Calculated volumes per atom of crystals of four elements

We calculate the volumes per atom of 11 crystals of four elements with PBEsol, using VASP, and collect the results in the table below. You do not need a calculation for the mean atomic mass, since the formula already gives it.

| crystal | structure | mean atomic mass (u) | volume per atom (Å³) |
|---|---|---|---|
| KYTi2O6 | I-42m | 32 | 11.293 |
| AlGaB2P4 | P3m1 | 30 | 15.673 |
| AlGa2In3As6 | C2 | 80 | 25.371 |
| Hg4Pb2Te3S3 | P3m1 | 141 | 33.150 |
| TiSnPb2O6 | Pmm2 | 68 | 13.152 |
| BaGeSO2 | P4/mmm | 55 | 15.694 |
| CaHfAl2O6 | R32 | 37 | 9.746 |
| GeSb2Te2S2 | I-4m2 | 91 | 25.717 |
| VMo3Si4Ge4 | Imm2 | 62 | 13.904 |
| HfTi2VSi4 | Pmmm | 55 | 14.473 |
| MgAg2GeS4 | Ama2 | 55 | 21.783 |

You can see a tendency for the volume per atom to be larger where the mean atomic mass is higher. Compare TiSnPb2O6 and AlGaB2P4: the mean atomic mass is 68 u for TiSnPb2O6 and 30 u for AlGaB2P4, while the volume per atom is 13.152 Å³ and 15.673 Å³. So TiSnPb2O6 has the higher mean atomic mass but a smaller volume per atom. VMo3Si4Ge4 and BaGeSO2 also break the trend: VMo3Si4Ge4 has the higher mean atomic mass (62 u against 55 u), yet its volume per atom is smaller (13.904 Å³ against 15.694 Å³). The volume per atom ranges from 9.746 Å³ for CaHfAl2O6 up to 33.150 Å³ for Hg4Pb2Te3S3.